Calculated change in volume per atom, substitution energy and distance to the site's neighbours of point defects in crystals that contain platinum

Here we summarize BEEF-vdW calculations in VASP 6.6.1 of the change in volume per atom, substitution energy and distance to the site's neighbours for 7 point defects in crystals that contain platinum.

| crystal | crystal structure | defect | change in volume (%) | substitution energy (eV) | mean distance to neighbours (Å) |
|---|---|---|---|---|---|
| PtN2 | Pa-3 | Ir-doped, cell of 24 atoms | 0.39 | 0.12 | 2.09 |
| Al2Pt | antifluorite | Zn-doped, cell of 24 atoms | 0.20 | 0.74 | 2.63 |
| CuPt7 | Fm-3m | Ni-doped, cell of 32 atoms | -0.95 | -0.07 | 2.75 |
| PtSi | Pnma | Zr-doped, cell of 32 atoms | 1.14 | 0.61 | 2.79 |
| AuPt | R-3m | Ni-doped, cell of 32 atoms | -0.71 | 0.29 | 2.85 |
| Al3Pt2 | P-3m1 | Sn-doped, cell of 45 atoms | 1.15 | 1.38 | 2.92 |
| PtSn2 | fluorite | Au-doped, cell of 24 atoms | 1.65 | 1.05 | 2.93 |

The change in volume per atom is largest for Au-doped PtSn2, with 1.65 %, and smallest for Ni-doped CuPt7, with -0.95 %. The change in volume per atom and the substitution energy tend to move in the same direction here, so crystals with a larger change in volume per atom generally have a higher substitution energy. The trend does not hold for Ir-doped PtN2 and Zn-doped Al2Pt. With 0.39 % against 0.20 %, Ir-doped PtN2 has the larger change in volume per atom, and still its substitution energy, at 0.12 eV, is lower than that of Zn-doped Al2Pt, at 0.74 eV.

These are neutral defects, and the energies assume that atoms are exchanged with the pure elements.